We calculated densities of states at the Fermi level for 7 crystals that contain tungsten. The method was PBEsol, and the program was Quantum ESPRESSO 7.5. All structures come from an earlier relaxation with PBE. No calculation was needed for the mean atomic mass. The formula gives it.

| crystal | DOS at the Fermi level (states/eV per atom) | mean atomic mass (u) |
|---|---|---|
| WMoO6 (P4/mmm) | 0.059 | 47.0 |
| TiAl6W (P4/mmm) | 0.374 | 49.2 |
| ReWO6 (P4/mmm) | 0.159 | 58.3 |
| NbW2C3 (P-3m1) | 0.418 | 82.8 |
| TaW2MoCN3 (P3m1) | 0.311 | 87.3 |
| VWSb2 (P-3m1) | 0.972 | 119.6 |
| CrWSb2 (P-3m1) | 0.710 | 119.8 |

For the density of states at the Fermi level, WMoO6 marks the low end of the table and VWSb2 the high end. Crystals with a higher density of states at the Fermi level mostly have a higher mean atomic mass as well. TiAl6W and ReWO6 go against the tendency. The density of states at the Fermi level is higher for TiAl6W, at 0.374 states/eV per atom against 0.159 states/eV per atom. Its mean atomic mass is still lower, at 49.2 u against 58.3 u.